Crystals of space group C2/m compared by density of states near the Fermi level, mean nearest-neighbour distance and density

This table collects 7 crystals of space group C2/m together with their density of states near the Fermi level, mean nearest-neighbour distance and density. The values come from calculations with TPSS, run in VASP 6.6.1. You do not need a calculation for the mean atomic mass: it comes straight from the formula.

```
crystal    mean atomic mass (u)  DOS within 0.2 eV of the Fermi level (states/eV per atom)  mean nearest-neighbour distance (Å)  density (g/cm³)
NiIr7                       176                                                      1.109                                2.688             20.9
InSb                        118                                                      0.527                                3.211              7.3
InAs                         95                                                      0.538                                3.024              7.0
TiRuBi2O6                    66                                                      0.353                                2.047              8.7
TiRuSb2O6                    49                                                      0.258                                2.006              6.4
AlCo2CuO4                    34                                                      0.309                                1.884              5.6
TiO                          32                                                      0.357                                2.041              4.9
```

Crystals with a higher density of states near the Fermi level mostly have a larger mean nearest-neighbour distance as well. Here is one case that does not fit: the density of states near the Fermi level is 1.109 states/eV per atom for NiIr7 and 0.527 states/eV per atom for InSb, while the mean nearest-neighbour distance is 2.688 Å for NiIr7 and 3.211 Å for InSb, so NiIr7 has the smaller mean nearest-neighbour distance of the two. On average, the density of states near the Fermi level is 0.319 states/eV per atom for the 4 crystals that contain oxygen and 0.725 states/eV per atom for the remaining ones. Of all the crystals in the table, NiIr7 has the highest density of states near the Fermi level, 1.109 states/eV per atom, and TiRuSb2O6 has the lowest, 0.258 states/eV per atom.